Each row of the table is one of 13 indium-doped crystals, and the columns give its substitution energy, change in volume per atom and distance to the site's neighbours. The numbers were calculated in UPET with PET-OMat-S.

```
crystal    crystal structure                      defect  substitution energy (eV)  change in volume (%)  mean distance to neighbours (Å)
ZrBeSi              P6_3/mmc  In-doped, cell of 24 atoms                      2.27                   2.6                           2.2885
Cd2HgF6                P-3m1  In-doped, cell of 36 atoms                     -0.94                   0.4                           2.2499
W2Si3C5                  R3m  In-doped, cell of 40 atoms                      3.12                   2.6                           2.1701
ZrZn2            cubic Laves  In-doped, cell of 24 atoms                      0.15                   2.0                           2.7234
AlNiCu                  I4mm  In-doped, cell of 27 atoms                      1.44                   2.4                           2.7360
Ga5As4P                   Cm  In-doped, cell of 30 atoms                      0.36                   1.5                           2.6267
MgZnO2                  P3m1  In-doped, cell of 32 atoms                      1.14                   2.7                           2.1241
SiGe                      Cm  In-doped, cell of 30 atoms                      0.77                   2.0                           2.5981
Ba2TiSnO6              Fm-3m  In-doped, cell of 40 atoms                      1.50                   0.8                           2.1806
LiFeAs                P4/nmm  In-doped, cell of 24 atoms                      1.49                   3.2                           2.8032
KAgGeF6                F-43m  In-doped, cell of 36 atoms                      1.12                   2.1                           2.0969
SrAl4                 I4/mmm  In-doped, cell of 25 atoms                      0.06                   1.5                           2.7789
SiGe3O8                 Cmmm  In-doped, cell of 48 atoms                      5.41                   3.8                           2.0884
```

- The substitution energy ranges from -0.94 eV for In-doped Cd2HgF6 to 5.41 eV for In-doped SiGe3O8.
- As a rule, the change in volume per atom is larger where the substitution energy is higher. This is a tendency, not a strict law.
- Compare In-doped Ba2TiSnO6 with In-doped KAgGeF6. Although In-doped Ba2TiSnO6 has the higher substitution energy (1.50 eV, against 1.12 eV), its change in volume per atom of 0.8 % is smaller than the 2.1 % of In-doped KAgGeF6.
- In-doped Ba2TiSnO6 (1.50 eV) and In-doped LiFeAs (1.49 eV) are close in substitution energy, but their changes in volume per atom differ clearly, at 0.8 % and 3.2 %.

The defects are neutral. Their energies are given for atoms exchanged with the pure elements.